Listed here are 9 crystals of space group R3c together with their effective electron mass, band gap and minimum optical phonon frequency, which were computed with PBEsol using the unnamed plane-wave code.

| crystal | electron mass (mₑ) | band gap (eV) | min. optical phonon at Γ (cm⁻¹) |
|---|---|---|---|
| NaNbS3 | 0.388 | 0.744 | 14.5 |
| Li3BiTe3 | 0.375 | 1.405 | 26.3 |
| LiNbS3 | 0.406 | 0.603 | 36.2 |
| InBiC3N6 | 1.288 | 2.600 | 50.6 |
| ScInC3N6 | 1.016 | 2.699 | 63.7 |
| AlInC3N6 | 0.944 | 2.356 | 69.0 |
| LiTaO3 | 0.981 | 3.796 | 138.1 |
| NaBiO3 | 0.659 | 0.559 | 146.9 |
| ScAlO3 | 2.664 | 4.754 | 235.9 |

There is a general tendency for the effective electron mass to be larger in crystals whose minimum optical phonon frequency is higher. This is not without exceptions. NaBiO3, whose minimum optical phonon frequency of 146.9 cm⁻¹ is higher than that of InBiC3N6 (50.6 cm⁻¹), has an effective electron mass of 0.659 mₑ, which is smaller than the 1.288 mₑ of InBiC3N6.